### Density, mean nearest-neighbour distance, lattice parameter c and maximum zone-centre phonon frequency without LO shift for crystals of space group I4_1md

For 7 crystals of space group I4_1md I ran rev-vdW-DF2 calculations in CP2K. The table gives the resulting density, mean nearest-neighbour distance, lattice parameter c and maximum zone-centre phonon frequency without LO shift.

```
crystal  density (g/cm³)  mean nearest-neighbour distance (Å)    c (Å)  max. phonon at Γ, no LO shift (cm⁻¹)
LaIrP                9.6                               2.6377  14.3420                                   325
NbAs                 7.8                               2.6397  11.7748                                   262
TaAs                12.1                               2.6209  11.7285                                   252
MoAs                 8.5                               2.5729  11.6573                                   279
WAs                 13.0                               2.5716  11.5673                                   274
TaP                 11.1                               2.5285  11.3931                                   407
WP                  12.2                               2.4630  11.1841                                   446
```

Crystals with a higher maximum zone-centre phonon frequency without LO shift mostly have a smaller mean nearest-neighbour distance. Compare LaIrP and WAs. The maximum zone-centre phonon frequency without LO shift of LaIrP is higher (325 cm⁻¹ against 274 cm⁻¹), but its mean nearest-neighbour distance, 2.6377 Å, is larger than that of WAs, 2.5716 Å.